### Table of ionisation energy, minimum direct gap and electron affinity for films that contain oxygen

The 9 films that contain oxygen in this table are compared by ionisation energy, minimum direct gap and electron affinity. The calculations used PW91 and were run in GPAW. The crystal structures were relaxed beforehand with PBEsol.

\begin{tabular}{lrrrrr}
\hline
crystal & crystal structure & film & ionisation energy (eV) & minimum direct gap (eV) & electron affinity (eV) \\
\hline
BiVO4(110) & I4\_1/amd & 7.7 Å & 7.428 & 2.1 & 5.314 \\
GeSnO4(010) & Cmmm & 13.1 Å & 7.372 & 0.9 & 6.504 \\
SnSiO4(010) & Cmmm & 9.7 Å & 6.878 & 1.3 & 5.647 \\
AlGaO3(11-20) & R-3 & 4.9 Å & 6.873 & 2.1 & 4.810 \\
SnO2(001) & rutile & 9.6 Å & 6.629 & 0.7 & 5.962 \\
Nb2O5(010) & Pmmn & 12.9 Å & 5.854 & 2.1 & 4.797 \\
Li2HIO(001) & Pnma & 9.7 Å & 5.811 & 3.8 & 2.016 \\
InCuO2(11-20) & R3m & 3.4 Å & 5.030 & 1.0 & 4.166 \\
Bi2SeO2(101) & I4/mmm & 3.7 Å & 4.828 & 1.9 & 3.222 \\
\hline
\end{tabular}

Sorted by electron affinity, the crystals fall roughly into the same order by ionisation energy. A larger electron affinity usually comes with a higher ionisation energy. SnO2(001) and BiVO4(110) run against this tendency. Although the electron affinity of SnO2(001) is larger, 5.962 eV as against 5.314 eV, its ionisation energy (6.629 eV) is lower than that of BiVO4(110) (7.428 eV). The electron affinity is largest for GeSnO4(010) (6.504 eV) and smallest for Li2HIO(001) (2.016 eV). The mean electron affinity is 6.038 eV for the 3 crystals that contain tin and 4.054 eV for all others.